Crystals of space group R3m: shear modulus and volume per atom

The table lists shear modulus and volume per atom for 6 crystals of space group R3m. All values were calculated with PBE in CP2K.

| crystal | shear modulus (GPa) | volume per atom (Å³) |
|---|---|---|
| Ga2AsP | 46 | 22.45 |
| SiGe7Sn2 | 36 | 26.09 |
| KScTeS | 24 | 27.80 |
| Li3NbTeS3 | 6 | 30.23 |
| InAlSb2 | 24 | 33.51 |
| Bi5Sb3 | 16 | 35.77 |

Of all crystals in the table, Ga2AsP has the highest shear modulus, with 46 GPa. Li3NbTeS3 has the lowest, with 6 GPa. As a rule, the shear modulus is lower in crystals whose volume per atom is larger. InAlSb2 and Li3NbTeS3 are an example of an exception. Although the volume per atom of InAlSb2 is larger, at 33.51 Å³ against 30.23 Å³, its shear modulus is higher, at 24 GPa against 6 GPa.